Values of maximum zone-centre phonon frequency without LO shift, density, mean nearest-neighbour distance and density of states near the Fermi level for crystals of space group P4/nmm

The table lists the maximum zone-centre phonon frequency without LO shift, density, mean nearest-neighbour distance and density of states near the Fermi level of 12 crystals of space group P4/nmm, calculated with PBEsol in VASP.

| crystal | max. phonon at Γ, no LO shift (cm⁻¹) | density (g/cm³) | mean nearest-neighbour distance (Å) | DOS within 0.2 eV of the Fermi level (states/eV per atom) |
|---|---|---|---|---|
| TiGa | 235.81 | 6.1 | 2.8083 | 0.9 |
| ThBiSe | 158.46 | 10.6 | 2.9941 | 0.5 |
| TiNbCu | 271.94 | 7.5 | 2.6597 | 0.9 |
| SrMgSi | 298.56 | 3.1 | 2.9535 | 0.1 |
| TaMo | 263.67 | 14.0 | 2.7464 | 0.6 |
| NbAlC | 606.38 | 5.6 | 2.0760 | 0.4 |
| HfTaN | 527.70 | 14.6 | 2.1877 | 0.5 |
| ZrNiGe2 | 272.25 | 7.8 | 2.5532 | 0.6 |
| InBi | 121.04 | 9.2 | 3.1127 | 0.3 |
| MoSbN | 589.28 | 7.7 | 2.1119 | 0.3 |
| Mg2Ge | 310.74 | 3.3 | 2.7048 | 0.3 |
| SrAlP | 452.06 | 3.1 | 2.5063 | 0.2 |

As a tendency, crystals whose maximum zone-centre phonon frequency without LO shift is higher have a smaller mean nearest-neighbour distance. A counterexample is SrMgSi, whose maximum zone-centre phonon frequency without LO shift of 298.56 cm⁻¹ is higher than the 271.94 cm⁻¹ of TiNbCu, while its mean nearest-neighbour distance, 2.9535 Å, is larger than the 2.6597 Å found for TiNbCu. At the extremes of maximum zone-centre phonon frequency without LO shift stand NbAlC with 606.38 cm⁻¹ and InBi with 121.04 cm⁻¹.